**Calculated net spin moment per atom and density for crystals that contain silver**

Calculations with PBEsol, performed in the unnamed code, provide the net spin moment per atom and density of the 11 crystals that contain silver tabulated below.

| crystal | net moment per atom (μB) | density (g/cm³) |
|---|---|---|
| VMnAg5 (Cm) | 0.944 | 9.5 |
| Co2Ni2Ag (R-3m) | 0.924 | 9.7 |
| Cr4InAgSe8 (F-43m) | 0.855 | 5.9 |
| GaFe2AgTe4 (C2) | 0.820 | 6.0 |
| GaFe2AgTe4 (Aem2) | 0.818 | 6.0 |
| CoCu2Ag (P-6m2) | 0.426 | 9.7 |
| CoCuAg2 (C2/m) | 0.411 | 10.1 |
| Co3Ag3Sn2 (R-3m) | 0.407 | 10.0 |
| TmInAg2 (Heusler) | 0.347 | 10.1 |
| VAg4 (C2/m) | 0.000 | 9.8 |
| CoAg4 (I4/m) | 0.000 | 10.5 |

The crystals CoCu2Ag and VAg4 have nearly the same density (9.7 g/cm³ and 9.8 g/cm³) but clearly different values of net spin moment per atom (0.426 μB and 0.000 μB). The data suggest an inverse link between density and net spin moment per atom, in the sense that a smaller net spin moment per atom is mostly found together with a higher density. The trend does not hold for all pairs. The density of Co2Ni2Ag is higher than that of GaFe2AgTe4 (Aem2) (9.7 g/cm³ against 6.0 g/cm³), but its net spin moment per atom is larger (0.924 μB against 0.818 μB).